Transverse speed of sound, elastic constant C33 and elastic constant C13 across crystals that contain sulfur

For each of 8 crystals that contain sulfur, we calculated the transverse speed of sound, elastic constant C33 and elastic constant C13 with PBE+D3, using SIESTA.

```
crystal	transverse speed of sound (km/s)	C33 (GPa)	C13 (GPa)
ZnCdSeS (P3m1)	1.9	120	50
CdS (wurtzite)	1.8	87	44
Cd2SeS (R3m)	1.7	86	42
Mg2SeS (R3m)	2.5	86	36
CdHgS2 (P-4m2)	1.5	75	64
Mg2CdHg2S5 (I-4m2)	1.7	65	54
MgHgS2 (P-4m2)	1.7	63	54
Ga2CdS4 (I-4)	2.4	56	36
```

The transverse speed of sound ranges from 1.5 km/s for CdHgS2 to 2.5 km/s for Mg2SeS. Sorting the table by elastic constant C13 shows the transverse speed of sound mostly decreasing as the elastic constant C13 increases. ZnCdSeS goes against the trend when set beside Cd2SeS. Its elastic constant C13 is higher, 50 GPa against 42 GPa, while its transverse speed of sound is higher, 1.9 km/s against 1.7 km/s. For the other crystals the mean transverse speed of sound is 2.1 km/s, whereas the 3 crystals that contain mercury average 1.6 km/s.